### Fermi velocity and density of states near the Fermi level for a set of crystals of two elements

For 11 crystals of two elements we computed the Fermi velocity and density of states near the Fermi level at the LDA level in FLEUR. The results are given in the following table. All calculations start from structures relaxed with PBEsol.

| crystal | structure | mean Fermi velocity (×10⁵ m/s) | DOS within 0.2 eV of the Fermi level (states/eV per atom) |
|---|---|---|---|
| TaCu | R-3m | 5.3 | 0.77 |
| YCu | CsCl type | 5.8 | 0.58 |
| NiRh | R-3m | 2.9 | 1.99 |
| IrMo | Pmma | 5.5 | 0.67 |
| In2Pt | antifluorite | 11.3 | 0.38 |
| SrSi | Cmcm | 3.8 | 0.39 |
| NdPt3 | Cu3Au type | 0.7 | 4.08 |
| HgS | rock salt | 5.9 | 0.47 |
| Cu2Rh | CdI2 type | 3.9 | 0.79 |
| MgIn | CsCl type | 14.6 | 0.41 |
| ThBi | R-3m | 5.4 | 1.07 |

Of all the crystals listed, NdPt3 has the highest density of states near the Fermi level at 4.08 states/eV per atom, while In2Pt has the lowest at 0.38 states/eV per atom. There is a tendency for a higher Fermi velocity to come with a lower density of states near the Fermi level, with some exceptions. One exception is IrMo compared with SrSi: IrMo has the higher Fermi velocity of the two (5.5 ×10⁵ m/s against 3.8 ×10⁵ m/s), yet its density of states near the Fermi level is higher (0.67 states/eV per atom against 0.39 states/eV per atom).